Calculated values of mean nearest-neighbour distance and surface energy for films that contain yttrium

The table lists the mean nearest-neighbour distance and surface energy of 14 films that contain yttrium, calculated with MACE-MPA-0+D3(BJ) in MACE.

```
crystal,crystal structure,film,mean nearest-neighbour distance (Å),surface energy (J/m²)
YScAl2N4(11-20),R-3m,4.7 Å,2.06,2.8
YScAlN3(11-20),P3m1,7.9 Å,2.07,2.4
YSc2In3N6(100),C2/m,14.7 Å,2.22,2.4
YNbO4(001),P2_1,15.8 Å,2.03,2.1
YTaO4(001),P2_1,16.1 Å,2.04,2.1
YScIn2N4(010),C2/m,6.7 Å,2.18,2.0
Y2O3(0001),R-3c,10.1 Å,2.18,1.7
YSc2N3(010),Immm,9.3 Å,2.22,1.7
Ba2YTaO6(110),Fm-3m,9.0 Å,2.16,1.6
YNiBi(110),half-Heusler,11.3 Å,2.73,1.4
YPtBi(110),half-Heusler,11.9 Å,2.84,1.4
Y2Si2O7(010),P2_1/c,5.4 Å,1.74,1.3
La2LuYO6(11-20),P3m1,3.8 Å,2.17,1.3
YAuO2(10-10),P6_3/mmc,15.3 Å,2.09,1.0
```

The mean nearest-neighbour distance spans from 1.74 Å for Y2Si2O7(010) to 2.84 Å for YPtBi(110). In this table, the mean nearest-neighbour distance and the surface energy vary largely independently of each other. The mean nearest-neighbour distance of YScAl2N4(11-20) (2.06 Å) is close to that of YAuO2(10-10) (2.09 Å), whereas their surface energy differs clearly, 2.8 J/m² compared with 1.0 J/m².